# Calculated volume per atom and density for crystals of space group R-3m that contain carbon

The table below lists the volume per atom and density of 9 crystals of space group R-3m that contain carbon, which I calculated with HSE06 in the unnamed plane-wave code.

```
crystal,volume per atom (Å³),density (g/cm³)
ZnCN2,10.77,4.06
Ti5Al2C3,12.98,4.21
V2AlC,11.86,4.93
TiVC2,9.26,5.51
Zr2C,17.16,6.27
Nb2GaC,14.48,7.67
Sn4C3O,13.89,7.88
Lu2C,20.99,9.54
Ta2C,13.86,14.93
```

I find the highest density for Ta2C, 14.93 g/cm³, and the lowest density for ZnCN2, 4.06 g/cm³. In general, a larger volume per atom goes with a higher density in this set, with some exceptions. One exception is Zr2C: its volume per atom is larger than that of Ta2C (17.16 Å³ against 13.86 Å³), yet its density is lower (6.27 g/cm³ against 14.93 g/cm³). Ti5Al2C3 and TiVC2 do not follow the tendency either. With 12.98 Å³ against 9.26 Å³, Ti5Al2C3 has the larger volume per atom, but its density is lower, at 4.21 g/cm³ compared with 5.51 g/cm³ for TiVC2. Density is the mean atomic mass divided by the volume per atom. With the mass in u and the volume in Å³, multiplying by 1.6605 gives g/cm³. Sn4C3O and Ta2C have nearly the same volume per atom (13.89 Å³ and 13.86 Å³) but clearly different densities (7.88 g/cm³ and 14.93 g/cm³).